Calculated band gaps of crystals that contain silicon

This table holds calculated band gaps for 12 crystals that contain silicon. The calculations were done in CP2K at the PBE+D3(BJ) level. Structural relaxation was done beforehand, with PBE. The mean atomic mass column needs no calculation, since it follows from the formula alone.

| crystal | structure | mean atomic mass (u) | band gap (eV) |
|---|---|---|---|
| ZnSiSbAs | R3m | 72.54 | 0.000 |
| SiPbC2 | P3m1 | 64.83 | 0.497 |
| BaSi2 | Pnma | 64.50 | 0.835 |
| SnSiO4 | P2_1 | 35.13 | 3.099 |
| SiGeO4 | P2/c | 27.45 | 2.739 |
| Si3GeN4O2 | P1 | 24.49 | 4.086 |
| Si3C | P3m1 | 24.07 | 0.000 |
| Si8GeC7 | Pm | 23.84 | 0.000 |
| Si3GeO8 | C2 | 23.74 | 4.417 |
| MgSiN2 | I-42d | 20.10 | 3.514 |
| SiO2 | rutile | 20.03 | 4.888 |
| SiO2 | Cc | 20.03 | 5.512 |

If one sorts the crystals by mean atomic mass, the band gap mostly moves the other way: a higher mean atomic mass tends to come with a smaller band gap. One exception is SnSiO4. Its mean atomic mass is higher than that of Si8GeC7 (35.13 u against 23.84 u), and still its band gap, at 3.099 eV, is larger than that of Si8GeC7, at 0.000 eV. The mean atomic mass hardly differs between Si3GeN4O2 (24.49 u) and Si3C (24.07 u), while the band gap does: 4.086 eV for Si3GeN4O2, 0.000 eV for Si3C.